We calculated the mean nearest-neighbour distance and longitudinal speed of sound of 12 crystals of two elements with PET-OMat-S+D3(BJ), using UPET 0.3.1. The table collects the results.

```
crystal	structure	mean nearest-neighbour distance (Å)	longitudinal speed of sound (km/s)
ScN	rock salt	2.24	9.799
In2Te5	I4/m	2.87	2.728
TeSe11	C2	2.46	2.913
GaP	zinc blende	2.36	6.024
ZnTe	wurtzite	2.64	3.676
Mg3P2	P-3m1	2.56	6.864
Li2S	antifluorite	2.41	7.328
SrH2	fluorite	2.51	4.935
BaSe3	Cmcm	2.61	2.588
TiO2	Fd-3m	1.82	7.982
HgTe	wurtzite	2.84	2.741
GaAs	Pa-3	2.44	4.508
```

The longitudinal speed of sound ranges from 2.588 km/s for BaSe3 up to 9.799 km/s for ScN. Crystals with a larger mean nearest-neighbour distance mostly have a lower longitudinal speed of sound. GaAs and Mg3P2 are one counterexample. The mean nearest-neighbour distance of Mg3P2 (2.56 Å) is larger than that of GaAs (2.44 Å), but the longitudinal speed of sound of Mg3P2 (6.864 km/s) is higher than that of GaAs (4.508 km/s). If we group by whether the crystals contain tellurium, the 4 that do average 3.014 km/s in longitudinal speed of sound, and the others 6.253 km/s.